### Calculated band gap and electron affinity of films with (11-20) faces

We calculated the band gap and electron affinity of 10 films with (11-20) faces at the PBE+D3(BJ) level with CP2K. The values are listed in the table below. The crystal structures had previously been relaxed with PBE.

| crystal | crystal structure | film | band gap (eV) | electron affinity (eV) |
|---|---|---|---|---|
| CsBiF6(11-20) | R-3 | 12.4 Å | 2.7 | 6.9 |
| LiAlO2(11-20) | R-3m | 4.2 Å | 2.5 | 2.8 |
| ZnCdSe2(11-20) | P3m1 | 6.3 Å | 1.9 | 4.0 |
| AlSb(11-20) | wurtzite | 4.4 Å | 1.5 | 3.8 |
| ZnCdO2(11-20) | R3m | 5.1 Å | 1.1 | 4.6 |
| Al2AsP(11-20) | R3m | 9.9 Å | 0.9 | 4.7 |
| GaIn2SbAs2(11-20) | P3m1 | 8.8 Å | 0.8 | 4.0 |
| Cs2O(11-20) | R-3m | 6.4 Å | 0.6 | 1.6 |
| AlIn2As3(11-20) | P3m1 | 6.4 Å | 0.5 | 4.4 |
| Al2Ga2C3(11-20) | R-3m | 5.0 Å | 0.3 | 4.4 |

The values of electron affinity span the interval between 1.6 eV, for Cs2O(11-20), and 6.9 eV, for CsBiF6(11-20). The band gap and the electron affinity do not appear to be correlated in any obvious way for these crystals. The 3 crystals that contain oxygen have a mean electron affinity of 3.0 eV, compared with 4.6 eV for the remainder.